This table lists shear modulus, elastic constant C44, bulk modulus and mean nearest-neighbour distance for 12 crystals of two elements, all calculated with revPBE in the unnamed plane-wave code.

```json
[
  {"crystal": "TaIr3", "structure": "Cu3Au type", "shear modulus (GPa)": 206, "C44 (GPa)": 248, "bulk modulus (GPa)": 315, "mean nearest-neighbour distance (Å)": 2.7822},
  {"crystal": "TiN", "structure": "rock salt", "shear modulus (GPa)": 182, "C44 (GPa)": 163, "bulk modulus (GPa)": 267, "mean nearest-neighbour distance (Å)": 2.1333},
  {"crystal": "HfIr3", "structure": "Cu3Au type", "shear modulus (GPa)": 151, "C44 (GPa)": 201, "bulk modulus (GPa)": 268, "mean nearest-neighbour distance (Å)": 2.8154},
  {"crystal": "ZrIr3", "structure": "Cu3Au type", "shear modulus (GPa)": 148, "C44 (GPa)": 194, "bulk modulus (GPa)": 261, "mean nearest-neighbour distance (Å)": 2.8211},
  {"crystal": "NbN", "structure": "rock salt", "shear modulus (GPa)": 120, "C44 (GPa)": 73, "bulk modulus (GPa)": 299, "mean nearest-neighbour distance (Å)": 2.2180},
  {"crystal": "ScIr3", "structure": "Cu3Au type", "shear modulus (GPa)": 111, "C44 (GPa)": 161, "bulk modulus (GPa)": 235, "mean nearest-neighbour distance (Å)": 2.7988},
  {"crystal": "TaN", "structure": "rock salt", "shear modulus (GPa)": 104, "C44 (GPa)": 48, "bulk modulus (GPa)": 321, "mean nearest-neighbour distance (Å)": 2.2160},
  {"crystal": "InN", "structure": "rock salt", "shear modulus (GPa)": 91, "C44 (GPa)": 115, "bulk modulus (GPa)": 150, "mean nearest-neighbour distance (Å)": 2.3665},
  {"crystal": "CoSi2", "structure": "fluorite", "shear modulus (GPa)": 64, "C44 (GPa)": 85, "bulk modulus (GPa)": 173, "mean nearest-neighbour distance (Å)": 2.3303},
  {"crystal": "NiSi2", "structure": "fluorite", "shear modulus (GPa)": 47, "C44 (GPa)": 68, "bulk modulus (GPa)": 140, "mean nearest-neighbour distance (Å)": 2.3678},
  {"crystal": "AlP", "structure": "wurtzite", "shear modulus (GPa)": 45, "C44 (GPa)": 38, "bulk modulus (GPa)": 80, "mean nearest-neighbour distance (Å)": 2.3940},
  {"crystal": "AlAs", "structure": "wurtzite", "shear modulus (GPa)": 38, "C44 (GPa)": 32, "bulk modulus (GPa)": 64, "mean nearest-neighbour distance (Å)": 2.4916}
]
```

Of all the crystals listed, TaIr3 comes out with the highest elastic constant C44, 248 GPa, while AlAs has the lowest, 32 GPa. In most cases, a crystal with a higher elastic constant C44 also has a higher shear modulus. It doesn't hold for InN compared with NbN. Its elastic constant C44 is higher (115 GPa against 73 GPa), yet its shear modulus, at 91 GPa, is lower than that of NbN, at 120 GPa. Likewise, for CoSi2 and TaN the elastic constant C44 is higher for CoSi2 (85 GPa vs. 48 GPa), while the shear modulus of CoSi2 is lower, 64 GPa against 104 GPa. Take the 4 crystals that contain iridium: mean elastic constant C44 201 GPa. The others: mean elastic constant C44 78 GPa. The elastic constant C44 of TiN is 163 GPa, that of ScIr3 is 161 GPa, so hardly any difference. Their shear modulus, though, is 182 GPa versus 111 GPa.